The table below lists the minimum direct gap, electron affinity and ionisation energy of 12 films that contain rubidium, all calculated with r2SCAN in VASP 6.6.1. Before these calculations, all structures were relaxed with PBE.

```
crystal	crystal structure	film	minimum direct gap (eV)	electron affinity (eV)	ionisation energy (eV)
RbBH4(001)	F-43m	10.4 Å	6.4	0.493	6.9
Rb2SnF6(11-20)	P-3m1	9.3 Å	5.8	2.888	8.6
RbF(001)	rock salt	17.2 Å	5.7	0.367	6.0
CsRbF2(11-20)	R-3m	8.4 Å	5.1	0.387	5.5
RbNaTiF6(110)	F-43m	12.0 Å	4.8	3.984	8.8
Rb2BrCl(110)	P4/mmm	8.7 Å	4.6	1.032	5.6
RbAlO2(010)	Pna2_1	11.9 Å	3.4	1.362	4.8
Rb2TeCl6(111)	Fm-3m	12.2 Å	3.1	3.457	6.4
RbLaO2(11-20)	R-3m	7.5 Å	2.6	0.740	3.3
Rb2SnBr6(111)	Fm-3m	19.1 Å	1.8	4.893	6.7
RbCuTe(100)	P4/nmm	11.8 Å	1.0	1.937	2.9
Rb2O(10-11)	R-3m	18.2 Å	0.5	1.127	1.6
```

There is a general tendency for the ionisation energy to be higher in crystals whose minimum direct gap is larger. This is not without exceptions. CsRbF2(11-20), whose minimum direct gap of 5.1 eV is larger than that of Rb2SnBr6(111) (1.8 eV), has an ionisation energy of 5.5 eV, which is lower than the 6.7 eV of Rb2SnBr6(111).